**Crystals that contain lanthanum: minimum direct gap and mean nearest-neighbour distance**

In this exercise we look at 16 crystals that contain lanthanum. Their minimum direct gap and mean nearest-neighbour distance were calculated with PBEsol, using the unnamed code, and are listed in the table. Mean atomic masses come straight from the formula, not from the calculations.

<table>
<tr><th>crystal</th><th>structure</th><th>mean atomic mass (u)</th><th>minimum direct gap (eV)</th><th>mean nearest-neighbour distance (Å)</th></tr>
<tr><td>Cs2LiLaBr6</td><td>Fm-3m</td><td>89.11</td><td>4.0</td><td>2.961</td></tr>
<tr><td>LaOF</td><td>R-3m</td><td>57.97</td><td>4.2</td><td>2.440</td></tr>
<tr><td>LaYO3</td><td>P-3m1</td><td>55.16</td><td>3.9</td><td>2.333</td></tr>
<tr><td>La5LuO9</td><td>Cm</td><td>67.57</td><td>3.9</td><td>2.322</td></tr>
<tr><td>LaLuY2O6</td><td>I-42m</td><td>58.77</td><td>2.9</td><td>2.223</td></tr>
<tr><td>KLaTaBiO6</td><td>P4mm</td><td>66.39</td><td>1.6</td><td>2.164</td></tr>
<tr><td>LaHfNO2</td><td>Pmma</td><td>72.68</td><td>1.3</td><td>2.138</td></tr>
<tr><td>La2MgHfO6</td><td>R3</td><td>57.66</td><td>4.5</td><td>2.119</td></tr>
<tr><td>Sr2LaNbO6</td><td>Pmm2</td><td>50.30</td><td>2.7</td><td>2.089</td></tr>
<tr><td>LaGa2BiO6</td><td>I-42m</td><td>58.33</td><td>2.6</td><td>2.064</td></tr>
<tr><td>LaGaO3</td><td>R-3c</td><td>51.33</td><td>3.8</td><td>2.059</td></tr>
<tr><td>LaGaO3</td><td>Imma</td><td>51.33</td><td>3.6</td><td>2.054</td></tr>
<tr><td>La3Sb5O12</td><td>I-43m</td><td>60.88</td><td>3.1</td><td>2.050</td></tr>
<tr><td>LaLuAl2O6</td><td>I-42m</td><td>46.38</td><td>3.8</td><td>1.987</td></tr>
<tr><td>LaNbO4</td><td>C2/c</td><td>49.30</td><td>3.8</td><td>1.973</td></tr>
<tr><td>La2SiGeO7</td><td>Cm</td><td>44.59</td><td>4.3</td><td>1.813</td></tr>
</table>

A larger mean nearest-neighbour distance mostly goes with a higher mean atomic mass in this table. The tendency does not hold for LaOF and LaHfNO2: LaOF has the larger mean nearest-neighbour distance, 2.440 Å against 2.138 Å, but a lower mean atomic mass, 57.97 u against 72.68 u.

A second exception involves LaYO3 and La3Sb5O12. LaYO3 has the larger mean nearest-neighbour distance (2.333 Å against 2.050 Å), yet its mean atomic mass of 55.16 u is lower than the 60.88 u found for La3Sb5O12. At the top of the range of mean nearest-neighbour distance is Cs2LiLaBr6 with 2.961 Å. At the bottom is La2SiGeO7 with 1.813 Å. Not all of these crystals are necessarily possible to make, and some exist only on paper. Calculations like these cannot settle that question.